### Crystals that contain magnesium compared by band gap and effective hole mass

Below are band gap and effective hole mass of 6 crystals that contain magnesium. None of the values is measured. They were computed in FLEUR with WC. The geometries are r2SCAN-relaxed.

| crystal | structure | band gap (eV) | hole mass (mₑ) |
|---|---|---|---|
| MgZnO2 | P-3m1 | 1.9 | 1.233 |
| MgAl2C2 | P-3m1 | 1.7 | 0.622 |
| MgZnCd2Te4 | Pm | 0.9 | 0.237 |
| CaMg2Sb2 | P-3m1 | 0.8 | 0.210 |
| Mg2TeSe | R-3m | 0.5 | 0.298 |
| CaMg2Bi2 | P-3m1 | 0.5 | 0.084 |

Sorting by band gap roughly sorts by effective hole mass too. The crystals with a larger band gap mostly show a larger effective hole mass. CaMg2Sb2 goes against this trend. Its band gap is larger than that of Mg2TeSe, 0.8 eV against 0.5 eV. Yet its effective hole mass is smaller, 0.210 mₑ against 0.298 mₑ. For effective hole mass, MgZnO2 leads with 1.233 mₑ. CaMg2Bi2 comes last with 0.084 mₑ.